# Calculated band gap and mean nearest-neighbour distance for crystals that contain oxygen

For 8 crystals that contain oxygen, the band gap and mean nearest-neighbour distance were obtained from PBE calculations carried out in the unnamed code, and the results are compiled below. The mean atomic mass column is determined by the formula of each crystal, not by the calculations.

```
crystal	structure	mean atomic mass (u)	band gap (eV)	mean nearest-neighbour distance (Å)
MoSeO6	Cmmm	33.86	0.000	1.82
Al2CuAuO4	P-6m2	47.31	1.008	1.94
MgO	Pm-3n	20.15	2.908	1.99
Hf3SnO8	P-4m2	65.18	2.441	2.06
HfNbPb2O6	P4mm	78.18	0.000	2.15
Hg2O	Pn-3m	139.06	0.000	2.28
Pb4TeSeSO	P2/m	135.43	0.000	2.76
Ba3Sr3GaBiO2	P-4m2	98.56	0.000	2.84
```

- The mean nearest-neighbour distances range from 1.82 Å for MoSeO6 to 2.84 Å for Ba3Sr3GaBiO2.
- A broad positive correlation between mean atomic mass and mean nearest-neighbour distance is observed, with a higher mean atomic mass mostly going together with a larger mean nearest-neighbour distance.
- An exception is provided by Hg2O and Ba3Sr3GaBiO2: Hg2O has the higher mean atomic mass (139.06 u against 98.56 u), yet its mean nearest-neighbour distance is smaller (2.28 Å against 2.84 Å).